The table lists the minimum direct gaps of 12 crystals that contain nitrogen, calculated with PBE in GPAW. Structures used here come from an earlier relaxation with LDA. The mean atomic mass is not a calculated result but follows from the formula.

```
crystal,structure,minimum direct gap (eV),mean atomic mass (u)
ScInN2,P3m1,1.632,46.95
TaNbN2,Imm2,0.686,75.47
Si3N4,I-43d,4.339,20.04
TaNO,P2_1/c,2.094,70.32
Sn3N4,P6_3/m,0.298,58.88
BN,wurtzite,8.430,12.41
TiSiN2O,Cc,2.469,23.99
ScAlN2,Cm,2.448,24.99
ScInN2,C2/m,1.502,46.95
ScAl2BN4,P3m1,2.066,20.72
ScAl2InN4,P3m1,1.664,33.72
Si3N4,P6_3/m,4.593,20.04
```

At 8.430 eV, the minimum direct gap of BN is the largest in the table. The smallest is that of Sn3N4, at 0.298 eV. Across the table, the minimum direct gap tends to be smaller in crystals whose mean atomic mass is higher. TaNO departs from this pattern relative to ScInN2 (P3m1). Its mean atomic mass is higher, 70.32 u against 46.95 u, while its minimum direct gap is larger, 2.094 eV against 1.632 eV.